For 11 crystals of four elements, the density, mean nearest-neighbour distance and formation energy were calculated with r2SCAN using VASP. The results are given below. The mean atomic mass is not a calculated result but follows from the formula.

```
crystal      structure  density (g/cm³)  mean nearest-neighbour distance (Å)  formation energy (eV/atom)  mean atomic mass (u)
Mg3Zn2CdO6          Pm              4.6                                1.977                       -2.18                    34
Zr2As3S12N          Pm              2.9                                2.102                       -0.44                    45
Hf2WMoO10           Cm              7.0                                1.883                       -2.80                    57
Ta2NbCr3N6        P31m              8.1                                1.937                       -0.75                    58
Co2NiPtSi4          Pm              8.0                                2.279                       -0.53                    60
Ni2Sb2PCl         P2_1              6.5                                2.372                       -0.25                    71
In4AgAu3O8        Imm2              9.0                                2.088                       -1.22                    80
Al6CuPt3Rh2       Cmmm             10.2                                2.619                       -0.95                    85
In8Sb6AsP         Imm2              5.5                                2.723                       -0.25                   110
Zr2HfTa5Si4       Cmm2             11.2                                2.649                       -0.66                   115
InAg9AuBi         Amm2             11.0                                2.914                        0.01                   124
```

- The formation energy and the mean nearest-neighbour distance generally rise together across the table.
- The tendency does not hold for Zr2As3S12N and Al6CuPt3Rh2. The formation energy of Zr2As3S12N is higher, -0.44 eV/atom against -0.95 eV/atom, but its mean nearest-neighbour distance, 2.102 Å, is smaller than that of Al6CuPt3Rh2, 2.619 Å.
- Ta2NbCr3N6 and In4AgAu3O8 form a further exception: Ta2NbCr3N6 has the higher formation energy (-0.75 eV/atom against -1.22 eV/atom), yet its mean nearest-neighbour distance is smaller than that of In4AgAu3O8 (1.937 Å against 2.088 Å).
- Averaged over the 3 crystals that contain oxygen, the formation energy is -2.07 eV/atom, against -0.48 eV/atom for the rest.
- The highest formation energy in the table belongs to InAg9AuBi, at 0.01 eV/atom. The lowest formation energy belongs to Hf2WMoO10, at -2.80 eV/atom.